**Computed shear modulus and longitudinal speed of sound for crystals of space group P4/mmm**

The table below gives the shear modulus and longitudinal speed of sound of 17 crystals of space group P4/mmm, all calculated with rigid-ion Morse in LAMMPS 22 Jul 2025.

```
crystal	shear modulus (GPa)	longitudinal speed of sound (km/s)
BaCaZr2O6	97.54	7.708
Ba2ZrSnO6	97.80	6.657
BaCaSn2O6	89.58	6.615
SrCaTi2O6	99.36	8.220
Ba4CaSn5O15	90.72	6.349
Ba2TiSnO6	90.28	6.493
Ca2TiSnO6	99.33	8.004
Sr2ZrSnO6	96.27	7.181
SrMgO2	54.96	6.285
SrZnSn2O6	86.66	6.606
SrZnO2	53.60	5.443
Ba2SrZr3O9	102.45	7.336
BaSrZr2O6	101.71	7.429
Mg2ZrTiO6	93.12	8.945
Sr3Ti2SnO9	96.05	7.291
BaSrTi2O6	90.63	7.175
Ba2ZrGeO6	107.06	7.020
```

Of all the crystals here, Ba2ZrGeO6 has the highest shear modulus (107.06 GPa) and SrZnO2 the lowest (53.60 GPa). Broadly, the higher the longitudinal speed of sound, the higher the shear modulus, though the rule is not strict. Mg2ZrTiO6 goes against this: its longitudinal speed of sound is higher than that of Ba2ZrGeO6 (8.945 km/s against 7.020 km/s), yet its shear modulus is lower (93.12 GPa against 107.06 GPa).